Calculations with r2SCAN in VASP were made for 12 carbon-doped crystals, and the maximum atomic spin moment and substitution energy obtained from them are listed below.

```
crystal   crystal structure                     defect  max. spin moment of an atom (μB)  substitution energy (eV)
Mn3N2                I4/mmm  C-doped, cell of 40 atoms                             3.699                       1.7
Fe2B                 I4/mcm  C-doped, cell of 24 atoms                             2.479                       1.8
MgSnN2                  R3m  C-doped, cell of 28 atoms                             0.412                       3.8
Si2SnN4                  Cc  C-doped, cell of 28 atoms                             0.399                       2.8
Si3N4                 I-43d  C-doped, cell of 28 atoms                             0.386                       3.2
Si3Ge3N8                 R3  C-doped, cell of 28 atoms                             0.384                       2.8
Na4HgP2                R-3m  C-doped, cell of 28 atoms                             0.371                       4.7
Mg3N2              P6_3/mmc  C-doped, cell of 70 atoms                             0.351                       4.7
SrMg2N2                P4mm  C-doped, cell of 40 atoms                             0.320                       3.4
Al5GaN6                P31m  C-doped, cell of 36 atoms                             0.302                       4.9
CdSiN2               Pna2_1  C-doped, cell of 32 atoms                             0.302                       3.5
AlGa5N6                  R3  C-doped, cell of 48 atoms                             0.207                       3.9
```

In most cases, a crystal with a higher substitution energy than another had a smaller maximum atomic spin moment. One exception was C-doped Na4HgP2: its substitution energy was higher than that of C-doped CdSiN2 (4.7 eV against 3.5 eV), yet its maximum atomic spin moment, 0.371 μB, was larger than the 0.302 μB of C-doped CdSiN2. The comparison of C-doped MgSnN2 with C-doped Si3Ge3N8 gave one more exception. In spite of the higher substitution energy of C-doped MgSnN2, 3.8 eV compared with 2.8 eV, its maximum atomic spin moment of 0.412 μB was larger than the 0.384 μB of C-doped Si3Ge3N8. The values of the maximum atomic spin moment spanned the range between C-doped AlGa5N6, with 0.207 μB, and C-doped Mn3N2, with 3.699 μB. All defects were treated as neutral. Their energies were given for atoms exchanged with the pure elements.